### The formation energy and volume per atom of crystals that contain platinum, calculated

Listed below are 9 crystals that contain platinum with their formation energy and volume per atom. All values were calculated with MACE-MPA-0, using MACE 0.3.16.

```json
[
  {"crystal": "VNiPt", "structure": "P4/nmm", "formation energy (eV/atom)": 0.1577, "volume per atom (Å³)": 15.118},
  {"crystal": "AuPd3Pt", "structure": "Pmmm", "formation energy (eV/atom)": -0.0402, "volume per atom (Å³)": 15.971},
  {"crystal": "MnFe3Ni5Pt3", "structure": "Pmmm", "formation energy (eV/atom)": -0.1752, "volume per atom (Å³)": 12.770},
  {"crystal": "NiPtSi2", "structure": "Pmn2_1", "formation energy (eV/atom)": -0.5809, "volume per atom (Å³)": 13.800},
  {"crystal": "Pd3Pt2RuSi3", "structure": "Amm2", "formation energy (eV/atom)": -0.6349, "volume per atom (Å³)": 14.424},
  {"crystal": "Lu2GaPt8Sb", "structure": "R3m", "formation energy (eV/atom)": -0.6980, "volume per atom (Å³)": 18.265},
  {"crystal": "Al2Pt", "structure": "I4/mcm", "formation energy (eV/atom)": -0.7324, "volume per atom (Å³)": 16.221},
  {"crystal": "Sc2Pt3Si2", "structure": "Pbam", "formation energy (eV/atom)": -1.1286, "volume per atom (Å³)": 16.248},
  {"crystal": "YPt", "structure": "Pnma", "formation energy (eV/atom)": -1.2609, "volume per atom (Å³)": 22.453}
]
```

Broadly, as the volume per atom rises here, the formation energy falls. One exception: VNiPt has a larger volume per atom than MnFe3Ni5Pt3, 15.118 Å³ against 12.770 Å³, but a higher formation energy, 0.1577 eV/atom against −0.1752 eV/atom. AuPd3Pt (15.971 Å³) and Al2Pt (16.221 Å³) are close in volume per atom, yet their formation energy values, −0.0402 eV/atom and −0.7324 eV/atom, differ clearly. A calculated crystal is not necessarily one that can be made, and some of those here exist only on paper.